Calculated work function and mean nearest-neighbour distance for films with (11-20) faces

The table lists the work function and mean nearest-neighbour distance of 12 films with (11-20) faces, calculated with PBE in the unnamed code.

| crystal | crystal structure | film | work function (eV) | mean nearest-neighbour distance (Å) |
|---|---|---|---|---|
| FeCo2Pt3(11-20) | – | 8 Å, Fe at the surface | 4.7 | 2.57 |
| NiPtSi(11-20) | P3m1 | 3.9 Å | 5.0 | 2.29 |
| AlNi(11-20) | – | 8 Å, Al at the surface | 4.3 | 2.45 |
| NaCu4Sb2(11-20) | R-3m | 8.6 Å | 4.2 | 2.63 |
| Zn2Cu5(11-20) | R-3m | 6.6 Å | 4.3 | 2.51 |
| CoNiPt(11-20) | P3m1 | 5.3 Å | 4.8 | 2.42 |
| In4Sb2AsP(11-20) | – | 8 Å, As at the surface | 4.5 | 2.80 |
| GaHg2PtPb2(11-20) | R-3m | 7.1 Å | 4.0 | 2.83 |
| Al2Ni3Cu3(11-20) | R-3m | 8.1 Å | 4.8 | 2.44 |
| TaVC2(11-20) | – | 9 Å, V at the surface | 4.1 | 2.08 |
| NbN(11-20) | – | 8 Å, Nb at the surface | 3.9 | 2.11 |
| Ti4Al2CN(11-20) | P-3m1 | 6.1 Å | 3.3 | 2.20 |

The work function of NiPtSi(11-20), 5.0 eV, is the largest value in the table, and that of Ti4Al2CN(11-20), 3.3 eV, is the smallest. For these crystals, knowing the work function says little about the mean nearest-neighbour distance.